**A table of volume per atom and density for crystals that contain arsenic**

The table below collects the volume per atom and density of 14 crystals that contain arsenic, all of them calculated with SevenNet-0 in SevenNet.

```json
[
  {"crystal": "NaLiAs2F12", "structure": "R-3m", "volume per atom (Å³)": 15.31, "density (g/cm³)": 2.76},
  {"crystal": "Al3As2P", "structure": "Imm2", "volume per atom (Å³)": 22.57, "density (g/cm³)": 3.21},
  {"crystal": "NaCaAsO4", "structure": "Pnma", "volume per atom (Å³)": 14.89, "density (g/cm³)": 3.22},
  {"crystal": "Si2SbAs3O14", "structure": "P3", "volume per atom (Å³)": 13.93, "density (g/cm³)": 3.74},
  {"crystal": "K3Cu3As2", "structure": "R-3m", "volume per atom (Å³)": 25.21, "density (g/cm³)": 3.77},
  {"crystal": "Al2In3As5", "structure": "Cm", "volume per atom (Å³)": 27.01, "density (g/cm³)": 4.75},
  {"crystal": "CaV2As2", "structure": "P-3m1", "volume per atom (Å³)": 19.41, "density (g/cm³)": 4.99},
  {"crystal": "GaInAs2", "structure": "R3m", "volume per atom (Å³)": 26.76, "density (g/cm³)": 5.19},
  {"crystal": "In2SbAs", "structure": "P3m1", "volume per atom (Å³)": 33.04, "density (g/cm³)": 5.36},
  {"crystal": "LiPd2AsO4", "structure": "P4/nmm", "volume per atom (Å³)": 12.99, "density (g/cm³)": 5.73},
  {"crystal": "LaAs", "structure": "NiAs type", "volume per atom (Å³)": 30.02, "density (g/cm³)": 5.91},
  {"crystal": "ZrAs", "structure": "NiAs type", "volume per atom (Å³)": 20.79, "density (g/cm³)": 6.63},
  {"crystal": "Mo2AsP", "structure": "Pmn2_1", "volume per atom (Å³)": 15.87, "density (g/cm³)": 7.79},
  {"crystal": "LuPb2AsO6", "structure": "P4/mmm", "volume per atom (Å³)": 13.77, "density (g/cm³)": 9.17}
]
```

The highest density in the table belongs to LuPb2AsO6 and the lowest to NaLiAs2F12, the two values being 9.17 g/cm³ and 2.76 g/cm³. In this table the density does not follow the volume per atom in any evident manner. Density follows directly from two quantities: the mean atomic mass and the volume per atom. Their ratio, taken in u per Å³ and multiplied by 1.6605, yields the density in g/cm³.